Table of mean nearest-neighbour distance and formation energy for crystals of two elements

Calculated values of the mean nearest-neighbour distance and formation energy for 14 crystals of two elements are collected in the table. The calculations used PET-OMat-S in UPET 0.3.1. One column is not a calculated result: the mean atomic mass, which is fixed by the formula.

```
crystal	structure	mean atomic mass (u)	mean nearest-neighbour distance (Å)	formation energy (eV/atom)
GaP	Pa-3	50	2.34	-0.2537
ZrMn2	P6_3/mmc	67	2.59	-0.2411
ZrCu	Cmcm	77	2.67	-0.1421
CaCu5	P6/mmm	60	2.57	-0.1304
B4C	R-3m	11	1.62	-0.0171
In3Os	P4_2/mnm	134	2.69	0.0197
VCl	rock salt	43	2.64	0.0373
CuRh	R-3m	83	2.64	0.0692
VMn2	CdI2 type	54	2.43	0.0807
MnMo	Cmmm	75	2.57	0.0996
Cu2Te	antifluorite	85	2.66	0.1001
Co5Ru	C2/m	66	2.49	0.1089
Cr3In2	R-3m	77	2.47	0.3131
SiC	I-4m2	20	1.83	0.3920
```

The formation energy ranges from -0.2537 eV/atom for GaP to 0.3920 eV/atom for SiC. The formation energy and the mean nearest-neighbour distance show no clear relation in this table.